What follows is a table of density of states near the Fermi level, mean nearest-neighbour distance and density for 7 crystals that contain gold, computed with r2SCAN in VASP. Mean atomic masses are taken from the formulas rather than calculated.

| crystal | structure | DOS within 0.2 eV of the Fermi level (states/eV per atom) | mean nearest-neighbour distance (Å) | density (g/cm³) | mean atomic mass (u) |
|---|---|---|---|---|---|
| Sc2Au2Sn | P4/mbm | 0.37 | 2.834 | 9.8 | 120.5 |
| In2Au2Bi | P3m1 | 0.40 | 2.844 | 11.1 | 166.5 |
| LuAuSi | P-6m2 | 0.22 | 2.653 | 11.6 | 133.3 |
| Nb3Au | Pm-3n | 1.40 | 2.684 | 11.1 | 118.9 |
| NiAu | CsCl type | 1.24 | 2.625 | 15.2 | 127.8 |
| AuSn2 | fluorite | 0.52 | 2.909 | 9.5 | 144.8 |
| AuSn2Pb2 | Ccc2 | 0.49 | 2.928 | 10.3 | 169.8 |

- For NiAu the mean nearest-neighbour distance is 2.625 Å, the smallest in the set, whereas AuSn2Pb2 reaches 2.928 Å, the largest.
- There is a tendency for density and mean nearest-neighbour distance to move in opposite directions: where the density is higher, the mean nearest-neighbour distance is usually smaller.
- Not every crystal follows the trend. For In2Au2Bi the density is 11.1 g/cm³, higher than the 9.8 g/cm³ of Sc2Au2Sn, and still its mean nearest-neighbour distance (2.844 Å) is larger than that of Sc2Au2Sn (2.834 Å).